Computed work function and density of states near the Fermi level for films that contain ruthenium

The table lists the work function and density of states near the Fermi level of 14 films that contain ruthenium. All values were calculated with WC in SIESTA 5.4.2. The crystal structures were relaxed beforehand with PBEsol.

```json
[
  {"crystal": "TiRu2Si(110)", "crystal structure": "–", "film": "15 Å, Si at the surface", "work function (eV)": 4.21, "DOS within 0.2 eV of the Fermi level (states/eV per atom)": 0.30},
  {"crystal": "Ti7Ru14Si5Ge2(110)", "crystal structure": "–", "film": "15 Å, Ge at the surface", "work function (eV)": 4.15, "DOS within 0.2 eV of the Fermi level (states/eV per atom)": 0.31},
  {"crystal": "Ti7Ru14Si5Sn2(110)", "crystal structure": "–", "film": "15 Å, Sn at the surface", "work function (eV)": 4.11, "DOS within 0.2 eV of the Fermi level (states/eV per atom)": 0.40},
  {"crystal": "Ti7Ru14Si5Pb2(110)", "crystal structure": "–", "film": "15 Å, Pb at the surface", "work function (eV)": 3.94, "DOS within 0.2 eV of the Fermi level (states/eV per atom)": 0.47},
  {"crystal": "Ti2Ru2SO7(010)", "crystal structure": "–", "film": "13 Å, S at the surface", "work function (eV)": 5.04, "DOS within 0.2 eV of the Fermi level (states/eV per atom)": 0.57},
  {"crystal": "Ti2Ru2SeO7(010)", "crystal structure": "–", "film": "13 Å, Se at the surface", "work function (eV)": 4.91, "DOS within 0.2 eV of the Fermi level (states/eV per atom)": 0.61},
  {"crystal": "TiNbAl2Ru4(10-10)", "crystal structure": "R-3m", "film": "6.2 Å", "work function (eV)": 4.00, "DOS within 0.2 eV of the Fermi level (states/eV per atom)": 0.66},
  {"crystal": "Hf2NiRu(110)", "crystal structure": "P4/mmm", "film": "6.7 Å", "work function (eV)": 3.83, "DOS within 0.2 eV of the Fermi level (states/eV per atom)": 0.67},
  {"crystal": "TiRuO4(100)", "crystal structure": "Cmmm", "film": "9.7 Å", "work function (eV)": 5.79, "DOS within 0.2 eV of the Fermi level (states/eV per atom)": 0.77},
  {"crystal": "Ru2AsP(010)", "crystal structure": "Pmn2_1", "film": "11.2 Å", "work function (eV)": 4.57, "DOS within 0.2 eV of the Fermi level (states/eV per atom)": 0.81},
  {"crystal": "LaMnRuSi2(100)", "crystal structure": "I-4m2", "film": "4.1 Å", "work function (eV)": 3.33, "DOS within 0.2 eV of the Fermi level (states/eV per atom)": 0.88},
  {"crystal": "Ta2RuW(110)", "crystal structure": "P4/mmm", "film": "4.5 Å", "work function (eV)": 4.29, "DOS within 0.2 eV of the Fermi level (states/eV per atom)": 1.02},
  {"crystal": "V2FeRu(110)", "crystal structure": "P4/mmm", "film": "8.3 Å", "work function (eV)": 4.45, "DOS within 0.2 eV of the Fermi level (states/eV per atom)": 1.08},
  {"crystal": "Ru2N(11-20)", "crystal structure": "R-3m", "film": "6.8 Å", "work function (eV)": 4.42, "DOS within 0.2 eV of the Fermi level (states/eV per atom)": 1.11}
]
```

TiRuO4(100) has the largest work function, with 5.79 eV. LaMnRuSi2(100) has the smallest, with 3.33 eV. For these crystals, knowing the work function does not help to guess the density of states near the Fermi level.